Calculations with LAK in VASP give the band gaps of the 9 crystals of space group I-4 listed here. All structures used here had previously been relaxed with r2SCAN. The mean atomic mass follows from the formula alone and does not come from the calculations.

```
crystal     mean atomic mass (u)  band gap (eV)
Tl2HgTe4                     160          0.199
In4As2PN                      82          0.267
Cu2ZnSnSe4                    78          0.368
HfSn5N8                       63          1.109
Si9C                          26          1.322
HfGe5N8                       47          2.251
SiGe5N8                       36          3.265
ScSbO4                        38          4.223
HfSi5N8                       31          4.314
```

On the whole, the crystals whose mean atomic mass is higher are those whose band gap is smaller. One counterexample is ScSbO4, whose mean atomic mass of 38 u is higher than that of Si9C (26 u), although its band gap, 4.223 eV, is larger than the 1.322 eV of Si9C. Along HfSi5N8 4.314 eV, HfGe5N8 2.251 eV, HfSn5N8 1.109 eV, one element changes down a single group, and each step brings a smaller value of the band gap.